Calculated volume per atom and elastic constant C33 of crystals that contain bromine

The table below lists the volume per atom and elastic constant C33 of 12 crystals that contain bromine. I calculate all values with r2SCAN in the unnamed code.

| crystal | structure | volume per atom (Å³) | C33 (GPa) |
|---|---|---|---|
| CsRbBr2 | P4/mmm | 37.8 | 34.2 |
| CsBa2AsBr2 | P-6m2 | 41.4 | 41.5 |
| RbKBr2 | P4/mmm | 33.3 | 41.7 |
| LiNbBr3 | P6_3/mmc | 33.0 | 48.1 |
| Na4LiBr5 | I4/mmm | 25.3 | 48.1 |
| RbSr2AsBr2 | P-6m2 | 35.5 | 50.1 |
| PdSnBr6 | R-3 | 28.9 | 55.1 |
| RbPb2AsBr2 | P-6m2 | 33.7 | 57.6 |
| RbGe2AsBr2 | P-6m2 | 28.3 | 70.5 |
| CoPtBr6 | R-3 | 25.2 | 75.6 |
| Cd3Br4F2 | I4/mmm | 30.1 | 104.3 |
| MgZr2BrN3 | P4/mmm | 14.4 | 268.3 |

Crystals with a larger volume per atom mostly have a lower elastic constant C33, though not without exception. Against this tendency, RbPb2AsBr2 has a larger volume per atom than Na4LiBr5 (33.7 Å³ against 25.3 Å³) and yet a higher elastic constant C33 (57.6 GPa against 48.1 GPa). I find the same kind of exception when I compare RbSr2AsBr2 with RbKBr2. With 35.5 Å³ against 33.3 Å³, RbSr2AsBr2 has the larger volume per atom, and still its elastic constant C33 is higher: 50.1 GPa, where RbKBr2 gives 41.7 GPa.